Calculated density and volume per atom of crystals that contain caesium

This exercise uses calculated data for 8 crystals that contain caesium. The table gives density and volume per atom, obtained with PBE+U in VASP 6.6.1. One column is not a calculated result. The mean atomic mass follows from the formula of each crystal.

| crystal | structure | mean atomic mass (u) | density (g/cm³) | volume per atom (Å³) |
|---|---|---|---|---|
| CsHfCuN2 | P-4m2 | 80.59 | 6.74 | 19.86 |
| CsRbHf2Cu2N4 | I-42m | 75.85 | 6.51 | 19.36 |
| CsLiWO4 | F-43m | 55.38 | 4.11 | 22.36 |
| CsMnF3 | cubic perovskite | 48.97 | 4.78 | 17.02 |
| CsCaF3 | cubic perovskite | 46.00 | 3.97 | 19.26 |
| CsMgF3 | cubic perovskite | 42.84 | 4.64 | 15.32 |
| CsLiMoO4 | F-43m | 42.83 | 3.21 | 22.14 |
| CsLiCrO4 | F-43m | 36.55 | 3.05 | 19.87 |

The density ranges from 3.05 g/cm³ for CsLiCrO4 to 6.74 g/cm³ for CsHfCuN2. So CsHfCuN2 has the highest value, and CsLiCrO4 has the lowest. There is a general trend between the density and the mean atomic mass. It is not strict, but a higher density mostly means a higher mean atomic mass. An example against the trend is CsMnF3 compared with CsLiWO4. With 4.78 g/cm³ against 4.11 g/cm³, CsMnF3 has the higher density. Its mean atomic mass, however, is lower: 48.97 u against 55.38 u. The atoms of CsLiWO4 are heavier than those of CsMnF3. Even so, CsLiWO4 is less dense. Its atoms take up more room, 22.36 Å³ per atom against 17.02 Å³. Density is mean atomic mass divided by volume per atom, and here the volume wins. The mean density depends on the group. It is 3.46 g/cm³ for the 3 crystals that contain oxygen. It is 5.33 g/cm³ for those that do not. Look at CsLiCrO4 3.05 g/cm³, CsLiMoO4 3.21 g/cm³, CsLiWO4 4.11 g/cm³. The crystals differ only in one element, which descends its group. The density increases throughout.